**Crystals of space group Cc that contain antimony: formation energy and band gap**

None of the values in this table are measured. The formation energy and band gap of these 6 crystals of space group Cc that contain antimony come from PBEsol calculations carried out in Quantum ESPRESSO. Unlike the other columns, the mean atomic mass needs no calculation, since the formula alone fixes it.

```
crystal,formation energy (eV/atom),band gap (eV),mean atomic mass (u)
AlGaSbN3,-0.4357,1.386,43.4
Al2GaSb3,-0.1209,0.885,81.5
GaB2Sb3,0.2893,0.313,76.1
AlGa3Sb4,-0.1207,0.200,90.4
GaIn2Sb3,-0.0861,0.000,110.8
Si5GeSb8,0.2906,0.000,84.8
```

The formation energy runs from −0.4357 eV/atom for AlGaSbN3 up to 0.2906 eV/atom for Si5GeSb8. As a rule, the crystals with a higher formation energy have a smaller band gap, though the rule is not strict.

A counterexample is GaB2Sb3, which has a higher formation energy than AlGa3Sb4 (0.2893 eV/atom against −0.1207 eV/atom) and still a band gap that is larger (0.313 eV against 0.200 eV). Among the crystals that contain aluminium, of which there are 3, the formation energy averages −0.2258 eV/atom. The rest of the table averages 0.1646 eV/atom. Take Al2GaSb3 and AlGa3Sb4. Their formation energies are close, −0.1209 eV/atom and −0.1207 eV/atom, while their band gaps are clearly apart, 0.885 eV and 0.200 eV.

A known tendency of PBEsol is that its band gaps are usually smaller than measured ones.